So far, 9 crystals with the spinel structure that contain oxygen have been calculated with AM05 in SIESTA 5.4.2, and their lattice parameter a and band gap are listed in the table.

| crystal | a (Å) | band gap (eV) |
|---|---|---|
| Li2MoO4 | 8.4767 | 3.83 |
| Na2MoO4 | 9.1759 | 4.28 |
| Mg2SnO4 | 8.6599 | 1.84 |
| LiTi2O4 | 8.3836 | 0.00 |
| NaTi2O4 | 8.6357 | 0.00 |
| CdAl2O4 | 8.4213 | 2.75 |
| MgIn2O4 | 9.0351 | 1.82 |
| ZnAl2O4 | 8.1196 | 4.06 |
| ZnIn2O4 | 8.9869 | 1.25 |

Here, lattice parameter a seems unrelated to band gap. As is usual for AM05, the band gaps here are likely smaller than measured ones.